Calculations with G0W0@PBE, run in ABINIT, supply the minimum direct gaps of the 7 crystals that contain strontium in the table. We take the geometries from an earlier relaxation with PBEsol. Unlike the other columns, the mean atomic mass needs no calculation, since the formula fixes it.

\begin{tabular}{lrr}
\hline
crystal & minimum direct gap (eV) & mean atomic mass (u) \\
\hline
SrSe (rock salt) & 4.129 & 83.30 \\
SrHfS3 (P3m1) & 2.692 & 72.46 \\
SrHfO3 (cubic perovskite) & 5.858 & 62.82 \\
SrS (rock salt) & 4.516 & 59.84 \\
CsSrF3 (cubic perovskite) & 9.563 & 55.50 \\
SrH2 (fluorite) & 4.917 & 29.88 \\
KSrH3 (cubic perovskite) & 3.293 & 25.95 \\
\hline
\end{tabular}

We find no clear connection between the minimum direct gap and the mean atomic mass among these crystals. CsSrF3 has the largest minimum direct gap in the table, 9.563 eV, and SrHfS3 the smallest, 2.692 eV.